# Overview of the volume per atom and Fermi velocity of crystals that contain ruthenium

For 12 crystals that contain ruthenium, I calculated the volume per atom and Fermi velocity with PBEsol as implemented in VASP. The results are collected in the following table.

| crystal | structure | volume per atom (Å³) | mean Fermi velocity (×10⁵ m/s) |
|---|---|---|---|
| IrRu3 | Pmm2 | 13.5 | 5.9 |
| NiPt2Ru | Heusler | 13.9 | 2.6 |
| NbRuN | P3m1 | 12.5 | 4.2 |
| TiCoNiRu | F-43m | 12.4 | 1.6 |
| Cu3Ru | Cmmm | 12.0 | 5.0 |
| NbRuCN | P3m1 | 10.4 | 3.1 |
| NiCuRu2 | Pmmm | 12.2 | 3.3 |
| GdRu3 | Cu3Au type | 15.9 | 4.0 |
| AlNiRu2 | Heusler | 12.6 | 2.8 |
| AgRu | R-3m | 14.8 | 3.7 |
| NbPtRu2 | Heusler | 14.9 | 3.2 |
| RuSiGe | half-Heusler | 15.9 | 4.8 |

In this table I see no clear relation between the volume per atom and the Fermi velocity. Of the crystals in the table, 4 contain nickel. Their mean Fermi velocity is 2.6 ×10⁵ m/s, while that of the others is 4.2 ×10⁵ m/s. Although their volumes per atom are almost equal, at 12.5 Å³ for NbRuN and 12.4 Å³ for TiCoNiRu, the Fermi velocity differs clearly: 4.2 ×10⁵ m/s against 1.6 ×10⁵ m/s. Of the crystals in the table, IrRu3 has the highest Fermi velocity (5.9 ×10⁵ m/s) and TiCoNiRu the lowest (1.6 ×10⁵ m/s).